## Crystals of space group P-3m1: lattice thermal conductivity at 300 K and lattice parameter a

The following table covers 13 crystals of space group P-3m1. The lattice thermal conductivity at 300 K and lattice parameter a given there were calculated in GPAW 26.7.0 with PBEsol.

| crystal | lattice thermal conductivity at 300 K (W/(m K)) | a (Å) |
|---|---|---|
| BaCd2As2 | 3.34 | 4.50 |
| SrCd2As2 | 2.86 | 4.43 |
| CaCd2As2 | 2.42 | 4.37 |
| Ca2MgTe3 | 3.93 | 4.36 |
| BaMg2P2 | 5.94 | 4.35 |
| CaMg2As2 | 5.82 | 4.34 |
| CaCd2P2 | 3.59 | 4.25 |
| SrZn2As2 | 5.26 | 4.19 |
| CaBe2As2 | 28.74 | 3.86 |
| CaBe2P2 | 24.36 | 3.72 |
| NaIrS2 | 15.86 | 3.63 |
| MgAl2C2 | 18.14 | 3.38 |
| MgBe2N2 | 41.18 | 2.95 |

- In the table, MgBe2N2 has the highest lattice thermal conductivity at 300 K and CaCd2As2 the lowest lattice thermal conductivity at 300 K, with values of 41.18 W/(m K) and 2.42 W/(m K) respectively.
- The lattice thermal conductivity at 300 K and the lattice parameter a tend to move in opposite directions: crystals with a higher lattice thermal conductivity at 300 K mostly show a smaller lattice parameter a.
- This does not hold for BaCd2As2 and CaCd2As2. The lattice thermal conductivity at 300 K of BaCd2As2 is higher, at 3.34 W/(m K) against 2.42 W/(m K), but its lattice parameter a is larger, at 4.50 Å against 4.37 Å.
- In the series CaCd2As2 2.42 W/(m K), SrCd2As2 2.86 W/(m K), BaCd2As2 3.34 W/(m K), where only one element changes down a group of the periodic table, the lattice thermal conductivity at 300 K rises at each step.
- Averaged over the 3 crystals that contain beryllium, the lattice thermal conductivity at 300 K is 31.43 W/(m K). For the remaining crystals it is 6.72 W/(m K).